Calculated volume per atom and density for 11 crystals that contain rubidium (PBE, VASP 6.6.1). Mean atomic masses were taken from the formulae and are not outputs of the runs.

```
crystal	structure	mean atomic mass (u)	volume per atom (Å³)	density (g/cm³)
RbGeN	Cmcm	57	19.6	4.9
Rb2N	F-43m	62	31.6	3.2
RbSbCl3	cubic perovskite	63	34.0	3.1
RbY2S2	P4/mmm	65	43.8	2.5
RbNa3Te2	P-6m2	68	31.6	3.6
Rb2P2Te	Pmmm	72	43.9	2.7
Rb3LuBe2	P6/mmm	75	38.2	3.3
Rb2Cu	P6/mmm	78	45.9	2.8
RbBr	rock salt	83	43.4	3.2
Rb2Ag3	P-62m	99	50.4	3.3
RbNaPt6	P4/mmm	160	17.6	15.1
```

On the whole, crystals with a higher density have a smaller volume per atom, though not without exception. Against the trend, Rb2Ag3 has a volume per atom of 50.4 Å³, larger than the 34.0 Å³ of RbSbCl3, even though its density of 3.3 g/cm³ is higher than the 3.1 g/cm³ of RbSbCl3. Rb2Ag3 is the denser of the two even though its volume per atom is larger. The reason is its heavier atoms: a mean atomic mass of 99 u against 63 u for RbSbCl3. Range of volume per atom: from 17.6 Å³ for RbNaPt6 up to 50.4 Å³ for Rb2Ag3.